**A look at density of states at the Fermi level, lattice parameter a and density in crystals of space group P4mm**

For 6 crystals of space group P4mm, we calculated the density of states at the Fermi level, lattice parameter a and density with PBEsol, using GPAW 26.7.0, and gathered the results in the table. The mean atomic mass is simply worked out from the formula, not calculated like the other properties.

| crystal | mean atomic mass (u) | DOS at the Fermi level (states/eV per atom) | a (Å) | density (g/cm³) |
|---|---|---|---|---|
| TiCoCu2 | 58 | 0.47 | 3.04 | 8.0 |
| RuWSi3Ge | 74 | 0.45 | 3.24 | 9.0 |
| TaWSi3Ge | 87 | 0.22 | 3.26 | 10.1 |
| CoAsO3 | 36 | 0.51 | 3.58 | 5.8 |
| CoSbO3 | 46 | 0.46 | 3.65 | 6.9 |
| CoBiO3 | 63 | 0.41 | 3.69 | 9.3 |

Here density and density of states at the Fermi level pull in opposite directions. Where the density is higher, the density of states at the Fermi level is usually lower. TiCoCu2 and CoSbO3 go against this trend. TiCoCu2 has the higher density (8.0 g/cm³ against 6.9 g/cm³), yet its density of states at the Fermi level is higher, at 0.47 states/eV per atom against 0.46 states/eV per atom.